The minimum optical phonon frequency and maximum zone-centre phonon frequency without LO shift of 10 crystals that contain vanadium were obtained from PET-OMAD-S calculations performed with UPET 0.3.1 and are collected in the table. Unlike the other quantities, the mean atomic mass follows from the composition alone and was not obtained from the calculations.

| crystal | min. optical phonon at Γ (cm⁻¹) | max. phonon at Γ, no LO shift (cm⁻¹) | mean atomic mass (u) |
|---|---|---|---|
| TaVMo2C4 (R3m) | 99.0 | 704 | 58.98 |
| TiNb4VN6 (Pmm2) | -153.3 | 613 | 46.21 |
| VO2 (rutile) | -117.2 | 690 | 27.65 |
| VGaS4 (Cmmm) | -85.1 | 393 | 41.48 |
| Hf3VC2N2 (P3m1) | 57.6 | 659 | 79.81 |
| TaNb2VS10 (Cm) | -101.3 | 496 | 52.74 |
| VMoSe5 (I4mm) | -25.7 | 342 | 77.39 |
| ZrV2N3 (I4/mmm) | 76.8 | 659 | 39.19 |
| Hf2Ta3V3C8 (Pm) | 107.8 | 750 | 71.80 |
| VW2Si3 (Cm) | 122.7 | 446 | 83.81 |

From the values obtained, no clear connection between the minimum optical phonon frequency and the maximum zone-centre phonon frequency without LO shift is found. The 3 crystals that contain carbon have a mean maximum zone-centre phonon frequency without LO shift of 704 cm⁻¹, while the mean for the others is 520 cm⁻¹.

Imaginary phonon frequencies are represented in the table by negative numbers. When at least one is found, the structure cannot be regarded as stable in this form.